Crystals of space group P-43m and their calculated volume per atom, maximum zone-centre phonon frequency without LO shift and minimum optical phonon frequency

Each of the 13 crystals of space group P-43m in the table was calculated with PET-OMat-S+D3(BJ) in UPET, and the rows give the resulting volume per atom, maximum zone-centre phonon frequency without LO shift and minimum optical phonon frequency.

```
crystal,volume per atom (Å³),"max. phonon at Γ, no LO shift (cm⁻¹)",min. optical phonon at Γ (cm⁻¹)
Y4Sb2S3,32.886,264,-40.3
Mg3HgTe4,33.504,269,21.8
Cd4Te3Se,33.155,167,27.8
Mg3HgSe4,26.714,301,33.1
Zn4Te3Se,26.787,192,44.2
Mg3ZnTe4,31.817,279,45.7
In4As3P,27.819,294,48.3
Mg3BeTe4,29.926,421,52.3
Zn4TeSe3,24.030,207,59.4
Al4Sb3P,26.641,371,62.7
Ga4As3P,22.228,336,67.4
Al4SbAs3,24.302,386,74.3
Al4As3P,22.104,404,90.8
```

The volume per atom and the minimum optical phonon frequency move mostly in opposite directions: a larger volume per atom usually goes with a lower minimum optical phonon frequency. The tendency does not hold for Mg3BeTe4 compared with Mg3HgSe4. With 29.926 Å³ its volume per atom is larger than the 26.714 Å³ of Mg3HgSe4, while its minimum optical phonon frequency of 52.3 cm⁻¹ is higher than 33.1 cm⁻¹. A mean volume per atom of 24.113 Å³ is found for the 4 crystals that contain arsenic, compared with 29.496 Å³ for all others. With a volume per atom of 32.886 Å³ for Y4Sb2S3 and 33.155 Å³ for Cd4Te3Se, the two crystals are almost alike in this respect, yet their minimum optical phonon frequency differs markedly, −40.3 cm⁻¹ compared with 27.8 cm⁻¹. Moving one element down its group gives the series Al4As3P 22.104 Å³, Ga4As3P 22.228 Å³, In4As3P 27.819 Å³, and the volume per atom rises throughout. A remark on reading the table: imaginary phonon frequencies are written as negative numbers. If one occurs, the structure cannot be stable in this form.